# Results for crystals that contain potassium: mean nearest-neighbour distance and birefringence

Below are 9 crystals that contain potassium with their mean nearest-neighbour distance and birefringence, each calculated with r2SCAN+D3(BJ)-ATM using the unnamed code.

| crystal | structure | mean nearest-neighbour distance (Å) | birefringence, extraordinary less ordinary index |
|---|---|---|---|
| KNbO3 | P4mm | 2.0924 | -0.2028 |
| K2Al2Sb2O7 | P-3m1 | 1.9510 | -0.1072 |
| KNbO3 | R3m | 2.0661 | -0.0911 |
| KNaNb2O6 | R3m | 2.0403 | -0.0883 |
| K2TaNbO6 | Fm-3m | 2.1575 | 0.0000 |
| KF | rock salt | 2.6460 | 0.0000 |
| K2TaBiO6 | Fm-3m | 2.1672 | 0.0000 |
| KMgF3 | cubic perovskite | 2.1484 | 0.0000 |
| K3TaO8 | I-42m | 1.8328 | 0.0225 |

The mean nearest-neighbour distance and the birefringence do not show any clear connection across these crystals. In this table, K3TaO8 has the highest birefringence, at 0.0225, and KNbO3 (P4mm) the lowest, at -0.2028.